For each of 13 crystals of space group R-3m, the density, minimum optical phonon frequency and Drude plasma energy were calculated with PBE in VASP 6.6.1 and entered in the table below.

```json
[
  {"crystal": "AlAg", "density (g/cm³)": 6.60, "min. optical phonon at Γ (cm⁻¹)": 122.4, "Drude plasma energy (eV)": 7.4},
  {"crystal": "AlCu", "density (g/cm³)": 5.44, "min. optical phonon at Γ (cm⁻¹)": 163.7, "Drude plasma energy (eV)": 7.4},
  {"crystal": "TaNbC2", "density (g/cm³)": 10.99, "min. optical phonon at Γ (cm⁻¹)": 94.6, "Drude plasma energy (eV)": 7.1},
  {"crystal": "FePd", "density (g/cm³)": 9.68, "min. optical phonon at Γ (cm⁻¹)": 110.4, "Drude plasma energy (eV)": 6.3},
  {"crystal": "Al3Co", "density (g/cm³)": 4.04, "min. optical phonon at Γ (cm⁻¹)": 109.8, "Drude plasma energy (eV)": 6.1},
  {"crystal": "HfTiB2", "density (g/cm³)": 8.00, "min. optical phonon at Γ (cm⁻¹)": 209.0, "Drude plasma energy (eV)": 6.0},
  {"crystal": "Al2PN", "density (g/cm³)": 3.41, "min. optical phonon at Γ (cm⁻¹)": 187.5, "Drude plasma energy (eV)": 5.7},
  {"crystal": "NbAlC2", "density (g/cm³)": 5.67, "min. optical phonon at Γ (cm⁻¹)": 108.3, "Drude plasma energy (eV)": 4.8},
  {"crystal": "TiTaSi2", "density (g/cm³)": 7.06, "min. optical phonon at Γ (cm⁻¹)": 159.8, "Drude plasma energy (eV)": 4.4},
  {"crystal": "Ti2N", "density (g/cm³)": 4.83, "min. optical phonon at Γ (cm⁻¹)": 222.2, "Drude plasma energy (eV)": 4.3},
  {"crystal": "ZrMoSi2", "density (g/cm³)": 5.78, "min. optical phonon at Γ (cm⁻¹)": 137.2, "Drude plasma energy (eV)": 3.7},
  {"crystal": "CoPtSe2", "density (g/cm³)": 9.32, "min. optical phonon at Γ (cm⁻¹)": 77.0, "Drude plasma energy (eV)": 3.6},
  {"crystal": "HfTiGe2", "density (g/cm³)": 8.22, "min. optical phonon at Γ (cm⁻¹)": 147.1, "Drude plasma energy (eV)": 2.4}
]
```

Ordering the crystals by minimum optical phonon frequency does not bring the Drude plasma energy into any recognisable order. For the 5 crystals that contain aluminium, the mean Drude plasma energy comes to 6.3 eV. The remaining crystals average 4.7 eV.

As a rule, PBE yields volumes slightly above the measured values, with densities slightly below them.